**Point defects in crystals that contain tin and their distance to the site's neighbours and change in volume per atom**

The distance to the site's neighbours and change in volume per atom shown here for 11 point defects in crystals that contain tin were not measured but calculated, with MACE-MPA-0 as implemented in MACE.

| crystal | crystal structure | defect | mean distance to neighbours (Å) | change in volume (%) |
|---|---|---|---|---|
| SnO2 | Cmmm | 6.25% P, −2.4% biaxial strain in the (110) plane | 2.345 | 4.130 |
| Li2WSnO6 | R3 | Cd-doped, cell of 40 atoms | 2.169 | 3.052 |
| HfCo2Sn | Heusler | Pd-doped, cell of 32 atoms | 2.752 | 1.376 |
| Sn3N4 | P31c | Al-doped, cell of 28 atoms | 1.893 | -2.546 |
| Cu2HgSnS4 | I-42m | V-doped, cell of 32 atoms | 2.241 | -2.180 |
| Ge4SnTe5 | Cm | 20% Bi | 3.123 | 0.910 |
| Ge2SnN4 | Cc | 25% Fe | 1.920 | 0.249 |
| GeSn | R-3m | Mn-doped, cell of 28 atoms | 2.560 | -3.047 |
| Si9Sn | R3m | As-doped, cell of 40 atoms | 2.446 | -1.484 |
| Si3Ge2SnC2 | Pmm2 | 12.5% Bi, +3% biaxial strain in the (001) plane | 2.705 | 1.992 |
| Sn | I4_1/amd | 3.12% Al | 2.974 | -1.232 |

The distance to the site's neighbours ranged from 1.893 Å for Al-doped Sn3N4 to 3.123 Å for Ge4SnTe5 with 20% Bi. Ordering the crystals by distance to the site's neighbours did not bring their change in volume per atom into any evident pattern.